# Calculated density of states near the Fermi level, change in volume per atom and distance to the site's neighbours across point defects in crystals that contain niobium

The values of density of states near the Fermi level, change in volume per atom and distance to the site's neighbours in the table come from r2SCAN calculations in VASP on 11 point defects in crystals that contain niobium.

```
crystal     crystal structure                      defect  DOS within 0.4 eV of the Fermi level (states/eV per atom)  change in volume (%)  mean distance to neighbours (Å)
TaNb4N5                    Cm                       10% O                                                      0.148                 0.181                            2.250
NbWCN                    Pmma                      25% Mo                                                      0.232                −0.059                            2.217
HfTa4NbC6                P2/m   O-doped, cell of 24 atoms                                                      0.273                 0.357                            2.364
NbSiC2                     Pm                      20% Ta                                                      0.292                −0.117                            2.151
Nb2AsC               P6_3/mmc                       25% B                                                      0.301                 0.824                            2.285
TaNbP2                   Pmm2                      25% Hf                                                      0.307                 1.687                            2.605
TiNbMo2N4                P2/m                     12.5% W                                                      0.326                 0.013                            2.175
TiNb2MoSi8               C222  In-doped, cell of 24 atoms                                                      0.353                 2.810                            2.898
Nb4N5                    I4/m                       20% P                                                      0.428                11.370                            2.400
Nb2Cd3P4                P-43m  Al-doped, cell of 36 atoms                                                      0.545                −1.105                            2.388
NbCr2             cubic Laves  Hf-doped, cell of 24 atoms                                                      0.945                 0.706                            2.906
```

The table places Hf-doped NbCr2 at the top in distance to the site's neighbours, with 2.906 Å, and NbSiC2 with 20% Ta at the bottom, with 2.151 Å. A higher density of states near the Fermi level tends to go with a larger distance to the site's neighbours in this set. TiNbMo2N4 with 12.5% W and O-doped HfTa4NbC6 run against this tendency: TiNbMo2N4 with 12.5% W has the higher density of states near the Fermi level of the two (0.326 states/eV per atom against 0.273 states/eV per atom), yet its distance to the site's neighbours, 2.175 Å, is smaller than that of O-doped HfTa4NbC6, 2.364 Å.